Each row is one of 9 crystals of three elements, and the columns give its refractive index at 589 nm, extinction coefficient at 193 nm and band gap as calculated with mTASK using VASP. All structures had first been relaxed with a separate method, r2SCAN.

```json
[
  {"crystal": "CdPbP2", "structure": "P-4m2", "refractive index at 589 nm": 2.9, "extinction coefficient at 193 nm": 1.998, "band gap (eV)": 0.000},
  {"crystal": "CdHg3S4", "structure": "Pm-3m", "refractive index at 589 nm": 3.1, "extinction coefficient at 193 nm": 1.811, "band gap (eV)": 0.000},
  {"crystal": "Cd3HgS4", "structure": "Pm-3m", "refractive index at 589 nm": 2.7, "extinction coefficient at 193 nm": 2.135, "band gap (eV)": 0.000},
  {"crystal": "CdGeP2", "structure": "P-4m2", "refractive index at 589 nm": 3.0, "extinction coefficient at 193 nm": 2.161, "band gap (eV)": 0.620},
  {"crystal": "CdSnP2", "structure": "P-4m2", "refractive index at 589 nm": 3.2, "extinction coefficient at 193 nm": 2.193, "band gap (eV)": 0.972},
  {"crystal": "CdSiP2", "structure": "P-4m2", "refractive index at 589 nm": 2.9, "extinction coefficient at 193 nm": 2.447, "band gap (eV)": 1.294},
  {"crystal": "ZnGeO3", "structure": "R3c", "refractive index at 589 nm": 1.9, "extinction coefficient at 193 nm": 0.271, "band gap (eV)": 3.193},
  {"crystal": "CsPbI3", "structure": "Cmcm", "refractive index at 589 nm": 2.0, "extinction coefficient at 193 nm": 1.437, "band gap (eV)": 3.712},
  {"crystal": "ZnSiO3", "structure": "R3c", "refractive index at 589 nm": 1.8, "extinction coefficient at 193 nm": 0.019, "band gap (eV)": 5.719}
]
```

In most cases a crystal with a higher refractive index at 589 nm than another also has a higher extinction coefficient at 193 nm. Not every pair follows this. For CdHg3S4 and CdSiP2 the refractive index at 589 nm is 3.1 and 2.9, and the extinction coefficient at 193 nm is 1.811 and 2.447, so CdHg3S4 has the higher refractive index at 589 nm but the lower extinction coefficient at 193 nm.